Computed lattice parameter a and density, crystals of space group R3m that contain selenium

I used the unnamed code with r2SCAN+D3(BJ)-ATM to calculate the lattice parameter a and density of the 14 crystals of space group R3m that contain selenium in this table. I keep in mind that calculations like these say nothing about whether each crystal can be made, and some exist only on paper.

```
crystal     a (Å)  density (g/cm³)
GaSe       3.7588             4.99
WSe2       3.3046             9.06
GaAsTeSe2  3.8224             5.94
Zn5Se2S3   3.8713             4.69
GaInSe2    3.8839             5.25
Cd5Te4Se   4.5578             5.72
MoTeSe     3.4265             7.25
AlGaTeSe2  3.7570             5.37
GaSbTeSe2  3.9379             6.08
Zn5Te4Se   4.2464             5.63
ZnCdSe2    4.1389             5.49
GaBiTeSe2  3.9759             6.93
Hg5Te4Se   4.5759             7.82
Ga2TeSe    3.9261             5.19
```

Of all entries, WSe2 comes out with the highest density (9.06 g/cm³). The lowest density is that of Zn5Se2S3, at 4.69 g/cm³. I see no clear relation between lattice parameter a and density in this table. Going down the group in the series GaAsTeSe2 5.94 g/cm³, GaSbTeSe2 6.08 g/cm³, GaBiTeSe2 6.93 g/cm³, the density rises at every step.